# Computed minimum direct gap and mean nearest-neighbour distance: crystals that contain iodine

Using VASP 6.6.1 with HSE06+D3, we computed minimum direct gap and mean nearest-neighbour distance for 11 crystals that contain iodine. The values follow.

| crystal | structure | minimum direct gap (eV) | mean nearest-neighbour distance (Å) |
|---|---|---|---|
| SnH9C3I | P2_1/m | 5.2 | 1.283 |
| SiI3 | R-3 | 4.0 | 2.413 |
| HgH4C3I2N | P-1 | 3.7 | 1.553 |
| GeI3 | R-3 | 3.0 | 2.500 |
| AlSbI6 | C2/m | 2.9 | 2.608 |
| HgI | I4/mmm | 2.8 | 2.678 |
| SnI3 | R-3 | 2.7 | 2.681 |
| Ga2SnI6 | R3 | 2.7 | 2.634 |
| H2C9S2I2N2 | P-1 | 2.3 | 1.409 |
| HC4IN | P-1 | 2.2 | 1.368 |
| HC5SIO | P2_1/c | 2.0 | 1.389 |

With 2.681 Å, SnI3 tops the table in mean nearest-neighbour distance. At the bottom is SnH9C3I, with 1.283 Å. In this set, the minimum direct gap does not follow the mean nearest-neighbour distance in any clear way. In the series SiI3 2.413 Å, GeI3 2.500 Å, SnI3 2.681 Å, the mean nearest-neighbour distance increases with each step down the group.